Band gaps of crystals of space group P-3m1 that contain oxygen

Calculated values (r2SCAN, VASP 6.6.1) of the band gaps for 18 crystals of space group P-3m1 that contain oxygen follow. The geometries come from a prior relaxation with PBE. Unlike the other columns, the mean atomic mass needs no calculation beyond the formula.

| crystal | mean atomic mass (u) | band gap (eV) |
|---|---|---|
| HfV2O6 | 41.8 | 0.000 |
| Ni2CuO3 | 38.2 | 0.000 |
| MgCu2SiO4 | 30.4 | 0.000 |
| NaLiNi4O6 | 30.1 | 0.000 |
| HfTa2O6 | 70.7 | 0.000 |
| Zr2NbO6 | 41.3 | 0.000 |
| FeNi2O3 | 36.9 | 0.000 |
| W2MoO9 | 50.6 | 0.598 |
| Nd2SeO2 | 79.9 | 1.031 |
| ScCrAu2O4 | 69.4 | 1.356 |
| HfSn2O6 | 56.9 | 1.788 |
| Ba3HfTi2O9 | 55.3 | 2.501 |
| LaAl2BiO6 | 49.8 | 2.591 |
| K3NaCr2O8 | 26.6 | 3.109 |
| Sc2O3 | 27.6 | 3.899 |
| Rb2Al2Sb2O7 | 44.6 | 3.949 |
| La2O3 | 65.2 | 4.243 |
| Y2O3 | 45.2 | 4.668 |

In this table, band gap and mean atomic mass show no clear relation.